Each row is one of 7 crystals that contain copper, with its calculated volume per atom and density of states near the Fermi level. The method was MS-PBEl, and the program was VASP.

| crystal | structure | volume per atom (Å³) | DOS within 0.2 eV of the Fermi level (states/eV per atom) |
|---|---|---|---|
| CuAu3 | Pmm2 | 15.86 | 0.32 |
| Ga4CuIr | I422 | 15.31 | 0.42 |
| Al4CuIr | I422 | 15.11 | 0.36 |
| CuPt4Ir | I422 | 14.90 | 1.13 |
| AlCu4 | I4/m | 11.93 | 0.29 |
| LaCuO3 | cubic perovskite | 11.53 | 0.22 |
| Ni6Cu2C | Fm-3m | 10.28 | 0.99 |

At the top for volume per atom stands CuAu3, with 15.86 Å³. At the bottom stands Ni6Cu2C, with 10.28 Å³. The density of states near the Fermi level does not follow the volume per atom in any clear way. Al4CuIr and CuPt4Ir have nearly the same volume per atom, 15.11 Å³ and 14.90 Å³. Their density of states near the Fermi level differs clearly, 0.36 states/eV per atom against 1.13 states/eV per atom.